# Density of states near the Fermi level and volume per atom in crystals that contain tantalum

Calculations with PBE in Quantum ESPRESSO give the density of states near the Fermi level and volume per atom of the 7 crystals that contain tantalum shown in the table. The column for mean atomic mass reflects the formula alone, not the calculations.

| crystal | structure | DOS within 0.2 eV of the Fermi level (states/eV per atom) | mean atomic mass (u) | volume per atom (Å³) |
|---|---|---|---|---|
| Ti4TaC5 | R-3m | 0.23 | 43.25 | 10.40 |
| TaNb3CN3 | Pmm2 | 0.48 | 64.21 | 10.92 |
| ZrTaN2 | P4/mmm | 0.41 | 75.05 | 11.38 |
| TaCrN2 | P3m1 | 0.47 | 65.24 | 11.79 |
| TaVN | P3m1 | 0.49 | 81.97 | 12.16 |
| Ta5Al2C3 | R-3m | 0.19 | 99.47 | 13.80 |
| Ba2TaBiO6 | P4/mmm | 0.09 | 76.06 | 16.31 |

Among these crystals the volume per atom is largest for Ba2TaBiO6 (16.31 Å³) and smallest for Ti4TaC5 (10.40 Å³). Crystals with a larger volume per atom generally have a higher mean atomic mass.

TaCrN2 departs from this: its volume per atom is larger than that of ZrTaN2 (11.79 Å³ against 11.38 Å³), yet its mean atomic mass is lower (65.24 u against 75.05 u). The mean volume per atom is 11.56 Å³ for the 4 crystals that contain nitrogen and 13.50 Å³ for the remainder.